**A table of crystals of three elements with their minimum direct gaps**

We start from a table of 12 crystals of three elements. The columns give the minimum direct gaps, which were obtained from r2SCAN+D3(BJ) calculations run in the unnamed plane-wave code. Before these calculations, the crystal structures had been relaxed with PBE. The mean atomic mass needs no calculation of the electronic structure. The formula is enough to give it.

| crystal | minimum direct gap (eV) | mean atomic mass (u) |
|---|---|---|
| TiSO5 (Pnma) | 2.525 | 22.85 |
| ScGaN2 (C2) | 2.214 | 35.67 |
| ScInN2 (C2) | 2.244 | 46.95 |
| K2BaSi4 (Ima2) | 1.517 | 46.84 |
| AlGa2N3 (R3) | 2.870 | 34.74 |
| ZnHg2Te3 (C2) | 1.159 | 141.56 |
| SrCaSn (Pnma) | 0.580 | 82.14 |
| TiWO5 (Pmn2_1) | 2.192 | 44.53 |
| V3Bi3N8 (Pm) | 0.911 | 63.70 |
| HfTi3O8 (C2/m) | 2.281 | 37.51 |
| ScAlN2 (C2) | 2.391 | 24.99 |
| SnSiO4 (Cmmm) | 2.515 | 35.13 |

Reading down the minimum direct gap column, AlGa2N3 has the largest value at 2.870 eV, and SrCaSn has the smallest at 0.580 eV. In most rows, the mean atomic mass is lower when the minimum direct gap is larger. This is a tendency rather than a strict rule. An exception appears with ScInN2 and TiWO5. Although ScInN2 has the larger minimum direct gap (2.244 eV against 2.192 eV), its mean atomic mass of 46.95 u is higher than the 44.53 u of TiWO5. The 4 crystals that contain oxygen have a mean minimum direct gap of 2.378 eV. For the others, the mean is 1.736 eV. Now follow one element down its group in the periodic table: ScAlN2 2.391 eV, ScGaN2 2.214 eV, ScInN2 2.244 eV. The minimum direct gap does not change in one direction all the way.